For 8 crystals that contain arsenic, the birefringence and heat capacity at 300 K listed here were calculated with PBEsol, using VASP 6.6.1.

| crystal | birefringence, extraordinary less ordinary index | isobaric heat capacity at 300 K (J/(K·mol of atoms)) |
|---|---|---|
| ScAsO4 (I4_1/amd) | 0.1794 | 18.3 |
| YAsO4 (I4_1/amd) | 0.1367 | 18.6 |
| LiMgAs (half-Heusler) | 0.0000 | 22.7 |
| Li4MgZn3As4 (P-43m) | 0.0000 | 23.0 |
| ZrCoAs (half-Heusler) | 0.0000 | 23.2 |
| Al4As3P (P-43m) | 0.0000 | 21.8 |
| Al2AsP (P3m1) | −0.0020 | 21.4 |
| SrAs2O6 (P-31m) | −0.1808 | 17.9 |

Between SrAs2O6 and ZrCoAs lies the full spread in heat capacity at 300 K, from 17.9 J/(K·mol of atoms) to 23.2 J/(K·mol of atoms). Within this set, knowing the birefringence gives no clear indication of the heat capacity at 300 K. For the 3 crystals that contain oxygen, the heat capacity at 300 K averages 18.3 J/(K·mol of atoms), whereas the other crystals average 22.4 J/(K·mol of atoms).